### Calculated surface energy and mean nearest-neighbour distance of films with (100) faces that contain gold

We calculated the surface energy and mean nearest-neighbour distance of 11 films with (100) faces that contain gold with PET-OMAD-S, using UPET 0.3.1. The values are collected below.

| crystal | crystal structure | film | surface energy (J/m²) | mean nearest-neighbour distance (Å) |
|---|---|---|---|---|
| K2Au3(100) | Immm | 9.7 Å | 0.435 | 2.93 |
| AgAu3Pd2(100) | C2/m | 11.6 Å | 1.155 | 2.80 |
| Hf4CuAu(100) | C2/m | 11.4 Å | 2.417 | 2.79 |
| Ag8Au(100) | I4/mmm | 8.6 Å | 1.217 | 2.79 |
| AuPd(100) | P4/nmm | 7.2 Å | 1.605 | 2.71 |
| Li2Au5(100) | C2/m | 9.4 Å | 0.790 | 2.69 |
| Au2SnTe3(100) | Imm2 | 4.6 Å | 0.183 | 2.67 |
| CuAu3Sn4(100) | C2/m | 5.4 Å | 0.969 | 2.64 |
| Cu2AuSn(100) | Ama2 | 8.7 Å | 0.984 | 2.61 |
| Cu2AuPdSn2(100) | I4mm | 4.0 Å | 1.081 | 2.56 |
| Al4CuAu(100) | I422 | 12.3 Å | 1.230 | 2.53 |

- K2Au3(100) has the largest mean nearest-neighbour distance, at 2.93 Å. Al4CuAu(100) has the smallest, at 2.53 Å.
- Knowing the mean nearest-neighbour distance of a crystal in this table says little about its surface energy.
- With a mean nearest-neighbour distance of 2.80 Å for AgAu3Pd2(100) and 2.79 Å for Hf4CuAu(100), the two are close in mean nearest-neighbour distance, yet their surface energies differ clearly: 1.155 J/m² against 2.417 J/m².